**Crystals that contain aluminium: calculated volume per atom and density**

The following values of volume per atom and density for 8 crystals that contain aluminium are calculated, not measured. The calculations used LDA as implemented in the unnamed plane-wave code. No calculation is needed for the mean atomic mass, which is determined by the formula.

| crystal | volume per atom (Å³) | mean atomic mass (u) | density (g/cm³) |
|---|---|---|---|
| AlPt (CsCl type) | 14.01 | 111.03 | 13.2 |
| AlNi (Cmmm) | 11.36 | 42.84 | 6.3 |
| Sc3Al (Cu3Au type) | 20.08 | 40.46 | 3.3 |
| TiAl (P4/mmm) | 15.31 | 37.42 | 4.1 |
| Ti3Al5 (P4/mmm) | 15.19 | 34.81 | 3.8 |
| TiAl3 (I4/mmm) | 15.15 | 32.20 | 3.5 |
| TiAl3 (Pmm2) | 15.46 | 32.20 | 3.5 |
| ZrAl3N4 (P4/mmm) | 9.32 | 28.52 | 5.1 |

Where the density is higher, the volume per atom is usually smaller, although the relation is not strict. AlPt and ZrAl3N4 run against this trend. The density of AlPt is higher (13.2 g/cm³ versus 5.1 g/cm³), while its volume per atom is larger (14.01 Å³ versus 9.32 Å³). The higher density of AlPt compared with ZrAl3N4, despite its larger volume per atom, comes from its heavier atoms: the mean atomic mass is 111.03 u for AlPt and 28.52 u for ZrAl3N4. As density is mean atomic mass over volume per atom, this accounts for the difference. The same departure is seen for TiAl relative to TiAl3 (I4/mmm), where TiAl has the higher density (4.1 g/cm³ against 3.5 g/cm³) and yet a volume per atom that is larger (15.31 Å³ versus 15.15 Å³). Although TiAl has the larger volume per atom, it is the denser of the two, because its atoms are heavier on average (37.42 u against 32.20 u for TiAl3 (I4/mmm)). Density is mean atomic mass divided by volume per atom, so the heavier atoms more than make up for the extra room.